**Crystals that contain ruthenium: calculated c-axis phonon-limited resistivity at 300 K, Fermi velocity and density**

I calculated c-axis phonon-limited resistivity at 300 K, Fermi velocity and density for 10 crystals that contain ruthenium with PBEsol, using the unnamed code. The results are collected in the table below.

```
crystal   structure  c-axis phonon-limited resistivity at 300 K (μΩ cm)  mean Fermi velocity (×10⁵ m/s)  density (g/cm³)
PtRu3         P-6m2                                               16.30                           5.002           15.018
RuMo           R-3m                                               19.55                           5.703           11.394
PtRu        WC type                                               17.82                           3.696           17.302
IrRu3         P-6m2                                                8.21                           6.128           15.234
NiCuRu         P3m1                                               15.64                           3.079           10.389
Ta2RuW       P4/mmm                                               13.72                           3.823           16.776
CuAgIrRu       P3m1                                               16.57                           4.730           13.806
PdRu         P4/nmm                                               16.41                           4.633           12.348
IrRu         P4/nmm                                                8.32                           6.500           17.778
Pt3Ru        P4/mmm                                               12.53                           3.658           19.528
```

In this table, knowing the c-axis phonon-limited resistivity at 300 K of a crystal tells me little about its Fermi velocity. The highest Fermi velocity in the table belongs to IrRu (6.500 ×10⁵ m/s), the lowest to NiCuRu (3.079 ×10⁵ m/s).